We now look at 8 point defects in crystals that contain nitrogen. Their defect formation energy, outward shift of the neighbours and maximum shift of a host atom, as given below, come from LDA calculations carried out in SIESTA.

| crystal | crystal structure | defect | defect formation energy (eV) | mean outward shift of neighbours (Å) | max. shift of a host atom (Å) |
|---|---|---|---|---|---|
| ZrIN | R-3m | Zr vacancy, cell of 23 atoms | 9.92 | 0.180 | 0.194 |
| SiGe5N8 | R-3m | N vacancy (next to 4 Ge), cell of 27 atoms | 3.39 | -0.030 | 0.164 |
| InN | rock salt | In vacancy, cell of 31 atoms | 4.24 | 0.154 | 0.154 |
| Si3N4 | I-43d | Si vacancy, cell of 27 atoms | 7.60 | 0.104 | 0.149 |
| Li4IN | R-3m | I vacancy, cell of 23 atoms | 4.00 | -0.104 | 0.143 |
| Al4In2P5N | Cm | P-on-Al antisite (site 3 of 4), cell of 24 atoms | 2.31 | -0.043 | 0.125 |
| Cu3N | ReO3 type | Cu vacancy, cell of 31 atoms | 1.03 | 0.009 | 0.057 |
| Li3N | P6/mmm | Li vacancy (2-fold site), +1% biaxial strain in the (0001) plane, cell of 31 atoms | 3.26 | 0.046 | 0.050 |

There is a general tendency for the defect formation energy to be higher in crystals whose maximum shift of a host atom is larger. An exception appears with the N vacancy in SiGe5N8 and the Si vacancy in Si3N4. The defect formation energy of the N vacancy in SiGe5N8 is lower (3.39 eV, against 7.60 eV for the Si vacancy in Si3N4), even though the N vacancy in SiGe5N8 has the larger maximum shift of a host atom (0.164 Å, against 0.149 Å). The Zr vacancy in ZrIN has the largest maximum shift of a host atom of the table, 0.194 Å. At the other end is the Li vacancy in Li3N, with 0.050 Å.

Here the defects carry no charge, and any atom added or removed is exchanged with its pure element.